Listed below are 6 crystals of three elements, each with its Drude plasma energy, product of resistivity and mean free path and transverse speed of sound as calculated with PBEsol in the unnamed code.

| crystal | structure | Drude plasma energy (eV) | resistivity × mean free path (×10⁻¹⁶ Ω m²) | transverse speed of sound (km/s) |
|---|---|---|---|---|
| Y3Zn2Cu | P4/mmm | 3.431 | 14.085 | 2.4 |
| TiWC | I-4m2 | 3.190 | 15.119 | 3.2 |
| Cu2AgPt | I4/mmm | 6.426 | 10.639 | 2.0 |
| AlWC2 | P3m1 | 3.481 | 15.014 | 2.9 |
| AlCuAg | half-Heusler | 9.200 | 6.952 | 1.2 |
| SrNiGe3 | I4mm | 4.842 | 15.615 | 2.6 |

- Crystals with a higher transverse speed of sound mostly have a lower Drude plasma energy.
- Against this tendency, AlWC2 has a higher transverse speed of sound than Y3Zn2Cu (2.9 km/s against 2.4 km/s) but a higher Drude plasma energy (3.481 eV against 3.431 eV).
- Of the crystals listed, TiWC has the highest transverse speed of sound, 3.2 km/s, and AlCuAg the lowest, 1.2 km/s.
- Among the 3 crystals that contain copper, the mean transverse speed of sound is 1.9 km/s, compared with 2.9 km/s for the remaining ones.